Crystals that contain silver: density and mean nearest-neighbour distance

Here we compare density and mean nearest-neighbour distance for 8 crystals that contain silver. The values come from calculations with PBEsol+SOC, run in VASP 6.6.1. Unlike the other values, the mean atomic mass is not computed. It is read off the formula.

| crystal | structure | density (g/cm³) | mean atomic mass (u) | mean nearest-neighbour distance (Å) |
|---|---|---|---|---|
| AgF | rock salt | 7.25 | 63.43 | 2.4398 |
| TaAgO3 | cubic perovskite | 9.03 | 67.36 | 2.1418 |
| Ag3Pd | Cu3Au type | 11.15 | 107.51 | 2.8291 |
| CuAg3 | Cu3Au type | 10.46 | 96.79 | 2.7904 |
| AlAgSe2 | P6_3/mmc | 5.33 | 73.20 | 2.4688 |
| CoCuAgSn | Pmmm | 10.00 | 87.26 | 2.6338 |
| Ag3Pt | Cu3Au type | 13.39 | 129.67 | 2.8330 |
| AlAgO2 | P6_3/mmc | 6.33 | 41.71 | 1.9615 |

Look at mean nearest-neighbour distance and mean atomic mass side by side. A larger mean nearest-neighbour distance usually comes with a higher mean atomic mass. Take AgF and TaAgO3. AgF has the larger mean nearest-neighbour distance, 2.4398 Å against 2.1418 Å. But its mean atomic mass is lower, 63.43 u against 67.36 u.